The table below lists the effective electron mass, band gap and effective hole mass of 15 crystals that contain sulfur, calculated with PBE+D3 in GPAW. Before these calculations, all structures had been relaxed using PBEsol. The chemical formula fixes the mean atomic mass, so this quantity requires no calculation.

| crystal | electron mass (mₑ) | band gap (eV) | mean atomic mass (u) | hole mass (mₑ) |
|---|---|---|---|---|
| Zn3Hg3SeS5 (P3m1) | 0.067 | 0.450 | 86 | 0.2 |
| Cd4Te3S (Cm) | 0.071 | 0.467 | 108 | 0.2 |
| Zn6Te3SeS2 (P-4m2) | 0.119 | 1.015 | 77 | 0.2 |
| BeS2 (Cccm) | 0.278 | 1.100 | 24 | 0.2 |
| Cd4TeS3 (Cm) | 0.101 | 0.480 | 84 | 0.3 |
| Cd4SeS3 (Pm) | 0.112 | 0.981 | 78 | 0.3 |
| Cd4SeS3 (P3m1) | 0.108 | 0.803 | 78 | 0.3 |
| Zn3CdSeS3 (R3m) | 0.147 | 1.546 | 60 | 0.3 |
| CdS (wurtzite) | 0.131 | 1.224 | 72 | 0.4 |
| Zn2Cd2SeS3 (P3m1) | 0.128 | 0.767 | 66 | 0.4 |
| Zn4SeS3 (Pm) | 0.164 | 1.882 | 55 | 0.4 |
| Zn4SeS3 (P3m1) | 0.161 | 1.674 | 55 | 0.4 |
| Mg2ZnHgS4 (Cm) | 0.192 | 1.680 | 55 | 0.7 |
| NaInS2 (Pna2_1) | 0.298 | 2.188 | 50 | 0.8 |
| AlGaIn2S6 (P-6m2) | 0.090 | 0.355 | 52 | 0.9 |

At 2.188 eV, NaInS2 has the largest band gap in the table, and AlGaIn2S6, at 0.355 eV, has the smallest. Across the table, the effective electron mass is usually larger where the band gap is larger.

Against this tendency, the effective electron mass of Zn4SeS3 (P3m1) is smaller than that of BeS2, 0.161 mₑ as opposed to 0.278 mₑ, even though Zn4SeS3 (P3m1) has the larger band gap of the two (1.674 eV as opposed to 1.100 eV). Separating the 3 crystals that contain tellurium from the rest gives mean band gap values of 0.654 eV and 1.221 eV respectively. Calculations with PBE+D3 generally underestimate band gaps compared with measurement.